UPET calculations at the PET-OMat-S level were carried out for 11 crystals of space group P6_3 that contain oxygen, and the resulting volume per atom and density are tabulated below.

```
crystal,volume per atom (Å³),density (g/cm³)
SiCO4,11.812,2.439
HfTiO4,27.482,2.924
LiIO3,13.870,4.354
TiSnO4,25.485,2.504
KAlSiO4,14.967,2.507
SiGeO4,17.025,2.678
InI3O9,17.018,4.800
TiGeO4,22.130,2.307
SnSiO4,19.837,2.941
AlI3O9,14.752,4.777
FeI3O9,15.666,4.734
```

No clear relation between the volume per atom and the density is apparent in this table. The density of a crystal equals its mean atomic mass over its volume per atom. If the mass is expressed in u and the volume in Å³, multiplication by 1.6605 yields the density in g/cm³.